## Crystals that contain indium: shear modulus, bulk modulus and mean nearest-neighbour distance

The table below gathers 13 crystals that contain indium and gives their shear modulus, bulk modulus and mean nearest-neighbour distance, all calculated with SevenNet-l3i5 in SevenNet.

| crystal | shear modulus (GPa) | bulk modulus (GPa) | mean nearest-neighbour distance (Å) |
|---|---|---|---|
| Sc4InN5 (Immm) | 116.0 | 191.8 | 2.2575 |
| Al3InN4 (Cmmm) | 103.2 | 239.6 | 2.0829 |
| Sc2AlInN4 (Cm) | 102.9 | 200.4 | 2.1708 |
| Lu3Al4InO12 (R3) | 92.4 | 154.3 | 1.9497 |
| InW6Sn (Pm-3) | 60.3 | 205.6 | 2.6276 |
| LuGa2InO6 (Cm) | 55.9 | 114.7 | 1.9608 |
| ScIn3N4 (P3m1) | 46.2 | 123.7 | 2.1546 |
| Al2Ga2InP5 (Imm2) | 39.0 | 71.0 | 2.3933 |
| ScInO3 (C2/m) | 33.6 | 134.7 | 2.0703 |
| In4As3P (P-43m) | 24.0 | 49.2 | 2.6323 |
| GaIn5Sb2As3P (Cm) | 20.3 | 45.8 | 2.6265 |
| Ga3In3Te5Se (Pm) | 18.6 | 39.0 | 2.9493 |
| AlInN2O8 (C2) | 16.7 | 39.1 | 1.4709 |

Of all the crystals listed, Al3InN4 has the highest bulk modulus, namely 239.6 GPa, and Ga3In3Te5Se the lowest, namely 39.0 GPa. In most cases, the crystals with the higher shear modulus are also the ones with the higher bulk modulus. The trend does not always hold. Sc4InN5 has a higher shear modulus than InW6Sn (116.0 GPa against 60.3 GPa), yet its bulk modulus is lower: 191.8 GPa compared with 205.6 GPa. The 3 crystals in the table that contain phosphorus have a mean bulk modulus of 55.3 GPa, compared with 144.3 GPa for the rest.

It is worth keeping in mind that such calculations do not reveal whether every one of these crystals can be synthesised. Some are known only as theoretical structures.